**Results for carbon vacancies in crystals that contain carbon: maximum shift of a host atom, outward shift of the neighbours and defect formation energy**

This table holds maximum shift of a host atom, outward shift of the neighbours and defect formation energy of 10 carbon vacancies in crystals that contain carbon, all worked out by calculation in MACE 0.3.16 with MACE-MPA-0.

\begin{tabular}{lrrrrr}
\hline
crystal & crystal structure & defect & max. shift of a host atom (Å) & mean outward shift of neighbours (Å) & defect formation energy (eV) \\
\hline
Ti4HgPbC2 & P-6m2 & C vacancy, cell of 31 atoms & 0.08 & 0.07 & 3.1 \\
HfC & I4/mmm & C vacancy, −0.8\% biaxial strain in the (001) plane, cell of 31 atoms & 0.10 & 0.09 & 1.5 \\
Zr2SnC & P6\_3/mmc & C vacancy, cell of 31 atoms & 0.05 & 0.04 & 3.0 \\
HfTiCN & I-4m2 & C vacancy (next to 2 Hf and 4 Ti), cell of 31 atoms & 0.11 & 0.08 & 1.4 \\
Hf3WC4 & R-3m & C vacancy (next to 6 Hf), cell of 31 atoms & 0.09 & 0.08 & 1.3 \\
HfTi2MoC4 & P2/m & C vacancy (next to 1 Hf, 2 Mo and 3 Ti), cell of 31 atoms & 0.16 & 0.13 & -0.1 \\
ZrHf3C4 & Cmmm & C vacancy (next to 4 Hf and 2 Zr), cell of 31 atoms & 0.11 & 0.09 & 1.3 \\
MgZrCu2C2 & P4/mmm & C vacancy, cell of 23 atoms & 0.08 & -0.07 & -0.3 \\
Hf2Ti3C2N3 & R3m & C vacancy (site 2 of 2), cell of 39 atoms & 0.12 & 0.09 & 1.5 \\
ZrHfC2 & R-3m & C vacancy, cell of 27 atoms & 0.11 & 0.10 & 1.1 \\
\hline
\end{tabular}

As a rule, though with exceptions, a crystal with a larger outward shift of the neighbours here also has a larger maximum shift of a host atom. One exception: the C vacancy in HfC has a larger outward shift of the neighbours than the C vacancy in HfTiCN, 0.09 Å against 0.08 Å, but a smaller maximum shift of a host atom, 0.10 Å against 0.11 Å. The C vacancy in ZrHfC2 is another exception. It has the larger outward shift of the neighbours (0.10 Å against 0.09 Å for the C vacancy in Hf2Ti3C2N3), yet its maximum shift of a host atom is smaller, at 0.11 Å against 0.12 Å. The smallest outward shift of the neighbours is that of the C vacancy in MgZrCu2C2, −0.07 Å. The largest is that of the C vacancy in HfTi2MoC4, 0.13 Å. Taking the 7 crystals that contain hafnium, the outward shift of the neighbours averages 0.09 Å, against 0.01 Å for the remainder. Defect energies here are for neutral defects, with atoms exchanged with the pure elements.